## Crystals of space group P31m that contain phosphorus, transverse speed of sound, Poisson's ratio and volume per atom

The 14 crystals of space group P31m that contain phosphorus in the table are listed with their transverse speed of sound, Poisson's ratio and volume per atom. These were obtained from calculations with GFN1-xTB in tblite.

```
crystal,transverse speed of sound (km/s),Poisson's ratio,volume per atom (Å³)
B6PN5,9.14,0.162,6.85
B6AsP2N3,6.56,0.201,9.23
B6P5N,7.21,0.173,10.78
Al6As3P2N,3.10,0.307,19.61
Al5GaP6,3.85,0.266,21.60
Al5GaAs3P3,3.17,0.288,21.67
Al3Ga2InP6,3.33,0.284,22.40
Al3GaIn2P6,3.09,0.299,23.05
Ga5InAs3P3,2.66,0.285,23.40
AlGa2In3P6,2.80,0.305,23.95
AlGa2In3As3P3,2.32,0.324,24.07
In6P5N,2.29,0.334,24.94
In6As3P2N,1.82,0.361,25.20
In6SbAs2P3,1.84,0.364,28.10
```

Crystals with a larger volume per atom mostly have a lower transverse speed of sound. Compare Al3Ga2InP6 with Al6As3P2N: the volume per atom is 22.40 Å³ and 19.61 Å³, so Al3Ga2InP6 has the larger volume per atom. The transverse speed of sound of Al3Ga2InP6 (3.33 km/s) is nevertheless higher than that of Al6As3P2N (3.10 km/s).